Below are 6 crystals of space group P4/mmm that contain bismuth with their lattice parameter a and density of states near the Fermi level. I computed every value in VASP at the SCAN level.

| crystal | a (Å) | DOS within 0.2 eV of the Fermi level (states/eV per atom) |
|---|---|---|
| GaTlBi2 | 4.72 | 0.424 |
| NaBi | 3.41 | 0.355 |
| AlTlBi2 | 4.76 | 0.462 |
| InTlBi2 | 4.78 | 0.492 |
| TlAuBi2 | 4.78 | 0.479 |
| Ba2NbBiO6 | 4.31 | 0.118 |

The lattice parameter a goes up and down along AlTlBi2 4.76 Å, GaTlBi2 4.72 Å, InTlBi2 4.78 Å, although only one element changes, down a group. Crystals with a larger lattice parameter a mostly have a higher density of states near the Fermi level as well. Compare Ba2NbBiO6 with NaBi. With 4.31 Å against 3.41 Å, Ba2NbBiO6 has a larger lattice parameter a, yet its density of states near the Fermi level of 0.118 states/eV per atom is lower than the 0.355 states/eV per atom of NaBi.